### A comparison of minimum optical phonon frequency, mean nearest-neighbour distance and maximum zone-centre phonon frequency without LO shift across crystals that contain tantalum

Listed below are 8 crystals that contain tantalum, each with its minimum optical phonon frequency, mean nearest-neighbour distance and maximum zone-centre phonon frequency without LO shift, all calculated with SevenNet-l3i5 as implemented in SevenNet.

| crystal | structure | min. optical phonon at Γ (cm⁻¹) | mean nearest-neighbour distance (Å) | max. phonon at Γ, no LO shift (cm⁻¹) |
|---|---|---|---|---|
| ScTaGe2O6 | P4/mmm | −306.1 | 2.1067 | 781.5 |
| Ta4CrC5 | R-3m | 50.9 | 2.1966 | 631.5 |
| TaNbP2 | Pmmn | −42.9 | 2.4777 | 385.4 |
| LaTaO4 | P-4m2 | −194.5 | 2.1783 | 631.4 |
| TaWSi3Ge | Amm2 | 78.2 | 2.6821 | 420.6 |
| TaPb2BiO6 | Pmm2 | −132.8 | 2.0970 | 800.6 |
| TaAl2 | P6/mmm | 139.3 | 2.6505 | 401.6 |
| LaTaPb2O6 | Pmm2 | −128.2 | 2.1007 | 811.3 |

Within this set, the highest maximum zone-centre phonon frequency without LO shift belongs to LaTaPb2O6 (811.3 cm⁻¹), while the lowest maximum zone-centre phonon frequency without LO shift is found for TaNbP2 (385.4 cm⁻¹). As a rule, though with some exceptions, the crystals with a larger mean nearest-neighbour distance are those with a lower maximum zone-centre phonon frequency without LO shift. TaWSi3Ge departs from this tendency. Its mean nearest-neighbour distance is larger than that of TaNbP2 (2.6821 Å against 2.4777 Å), yet its maximum zone-centre phonon frequency without LO shift is higher (420.6 cm⁻¹ against 385.4 cm⁻¹). The mean maximum zone-centre phonon frequency without LO shift is 756.2 cm⁻¹ among the 4 crystals that contain oxygen and 459.8 cm⁻¹ among those that do not. Negative values in the table of phonon frequencies should be read as imaginary frequencies. Their presence shows that the structure, as given, is not stable.